For 13 crystals that contain lanthanum, the density and mean nearest-neighbour distance were calculated with optB86b-vdW in VASP 6.6.1 and collected in the table below. Mean atomic masses were taken from the composition given by each formula and were not part of the calculated results.

```json
[
  {"crystal": "LaNi2Cu3 (Cmmm)", "mean atomic mass (u)": 74, "density (g/cm³)": 8.3, "mean nearest-neighbour distance (Å)": 2.537},
  {"crystal": "LaIr3Pb2 (P6/mmm)", "mean atomic mass (u)": 188, "density (g/cm³)": 14.7, "mean nearest-neighbour distance (Å)": 2.844},
  {"crystal": "LaNi3Cu2 (P6/mmm)", "mean atomic mass (u)": 74, "density (g/cm³)": 8.4, "mean nearest-neighbour distance (Å)": 2.529},
  {"crystal": "LaZrN2 (R-3m)", "mean atomic mass (u)": 65, "density (g/cm³)": 7.4, "mean nearest-neighbour distance (Å)": 2.372},
  {"crystal": "La2SO2 (P-3m1)", "mean atomic mass (u)": 68, "density (g/cm³)": 5.8, "mean nearest-neighbour distance (Å)": 2.540},
  {"crystal": "La4Te3S3 (R3m)", "mean atomic mass (u)": 103, "density (g/cm³)": 5.2, "mean nearest-neighbour distance (Å)": 3.019},
  {"crystal": "LaIr2 (cubic Laves)", "mean atomic mass (u)": 174, "density (g/cm³)": 15.2, "mean nearest-neighbour distance (Å)": 2.879},
  {"crystal": "LaIr3Ge2 (P6/mmm)", "mean atomic mass (u)": 143, "density (g/cm³)": 13.4, "mean nearest-neighbour distance (Å)": 2.644},
  {"crystal": "LaNi5 (P6/mmm)", "mean atomic mass (u)": 72, "density (g/cm³)": 8.5, "mean nearest-neighbour distance (Å)": 2.509},
  {"crystal": "LaCu5 (P6/mmm)", "mean atomic mass (u)": 76, "density (g/cm³)": 8.1, "mean nearest-neighbour distance (Å)": 2.602},
  {"crystal": "Sr2LaTaAs4 (C2/m)", "mean atomic mass (u)": 99, "density (g/cm³)": 6.3, "mean nearest-neighbour distance (Å)": 2.824},
  {"crystal": "LaYV2O8 (I-4)", "mean atomic mass (u)": 38, "density (g/cm³)": 5.0, "mean nearest-neighbour distance (Å)": 1.848},
  {"crystal": "LaNiCu4 (Cmmm)", "mean atomic mass (u)": 75, "density (g/cm³)": 8.2, "mean nearest-neighbour distance (Å)": 2.564}
]
```

The largest mean nearest-neighbour distance was calculated for La4Te3S3, at 3.019 Å, and the smallest mean nearest-neighbour distance for LaYV2O8, at 1.848 Å. The crystals with the larger mean nearest-neighbour distance generally also had the higher mean atomic mass. Compared with LaNi3Cu2, La2SO2 had a larger mean nearest-neighbour distance, 2.540 Å against 2.529 Å, but a lower mean atomic mass, 68 u against 74 u, contrary to the tendency. Although the mean nearest-neighbour distance of LaIr3Pb2 (2.844 Å) was close to that of Sr2LaTaAs4 (2.824 Å), the mean atomic mass differed markedly between them, 188 u against 99 u.